Below are the minimum direct gaps of 18 crystals that contain hafnium. They were calculated, not measured. The method was PBE, and the program was GPAW 26.7.0. Structures were not relaxed in this step. They had been relaxed beforehand with PBEsol. The mean atomic mass is not a result of the calculations. It follows from the formula.

```
crystal	minimum direct gap (eV)	mean atomic mass (u)
NaLaHf2O6 (Amm2)	3.95	61.5
SrHf2PbO6 (I-42m)	3.50	74.8
SrHfTiPbO6 (I-4)	2.73	61.7
Sr2HfSnO6 (Fm-3m)	4.15	56.8
HfTiO4 (C2/m)	3.03	48.4
KScHf2O6 (I-42m)	3.28	53.7
HfTiPb2O6 (R3m)	2.73	73.7
HfGe4SnO8 (P2/m)	1.65	51.1
HfZnCu2S4 (I-4)	1.60	62.4
MgHf2ZnO6 (R3)	4.65	54.3
Zr3HfSe8 (P-43m)	0.50	90.3
Zr3HfSe8 (P1)	0.65	90.3
HfTiSn2O6 (Fm-3m)	1.79	56.0
ZrHf3O8 (Pmmm)	3.71	62.9
HfSi3O8 (P2/m)	1.64	32.6
Zr2HfGeO8 (P-4m2)	1.12	46.8
HfSi4C5 (I-4)	1.97	35.1
ZrHfSn2O6 (P4/mmm)	1.76	60.3
```

The minimum direct gap and the mean atomic mass show no clear relation in this table. Split the table into the 14 crystals that contain oxygen and the others. The mean minimum direct gap is 2.83 eV in the first group. It is 1.18 eV in the second. The largest minimum direct gap in the table belongs to MgHf2ZnO6, with 4.65 eV. The smallest belongs to Zr3HfSe8 (P-43m), with 0.50 eV.